Calculated density of states near the Fermi level and work function of films with (110) faces

For 6 films with (110) faces, the density of states near the Fermi level and work function were calculated with r2SCAN+rVV10 using the unnamed code, and the results are given below. Structures used here come from an earlier relaxation with PBEsol.

| crystal | crystal structure | film | DOS within 0.2 eV of the Fermi level (states/eV per atom) | work function (eV) |
|---|---|---|---|---|
| FeNi2(110) | I4/mmm | 7.0 Å | 0.9 | 4.748 |
| NiPd(110) | P4/mmm | 11.3 Å | 1.2 | 4.973 |
| CoNiRuGe6(110) | Imm2 | 9.8 Å | 0.6 | 4.904 |
| MnCo2Si(110) | Heusler | 7.9 Å | 0.5 | 4.704 |
| Pt(110) | fcc | 9.7 Å | 1.6 | 5.293 |
| FeNi(110) | P4/mmm | 8.7 Å | 0.7 | 4.710 |

The largest work function in the table belongs to Pt(110), at 5.293 eV, and the smallest to MnCo2Si(110), at 4.704 eV. The work function and the density of states near the Fermi level tend to rise together: a larger work function usually goes with a higher density of states near the Fermi level. CoNiRuGe6(110) and FeNi2(110) go against this tendency. The work function of CoNiRuGe6(110) is larger (4.904 eV against 4.748 eV), yet its density of states near the Fermi level is lower: 0.6 states/eV per atom against 0.9 states/eV per atom.